Table of mean nearest-neighbour distance and formation energy for crystals that contain indium

This table holds calculated mean nearest-neighbour distance and formation energy for 10 crystals that contain indium. The method is r2SCAN+rVV10, the unnamed program.

| crystal | structure | mean nearest-neighbour distance (Å) | formation energy (eV/atom) |
|---|---|---|---|
| ScIn3C3 | P6_3/mmc | 2.2716 | 0.383 |
| GaIn6As7 | R3 | 2.5660 | −0.367 |
| GaIn6Sb7 | R3 | 2.7592 | −0.198 |
| GaIn6P7 | R3 | 2.4793 | −0.371 |
| InCu5 | P-62m | 2.5706 | 0.010 |
| InAg5 | P-62m | 2.9095 | −0.044 |
| In4SeS | P-3m1 | 2.8379 | −0.413 |
| InPO4 | I4_1/amd | 1.6510 | −2.276 |
| InPd5 | P-62m | 2.7733 | −0.350 |
| InB2N3 | P-6m2 | 1.7643 | 0.051 |

Here the mean nearest-neighbour distance says little about the formation energy. The formation energy ranges from −2.276 eV/atom for InPO4 to 0.383 eV/atom for ScIn3C3.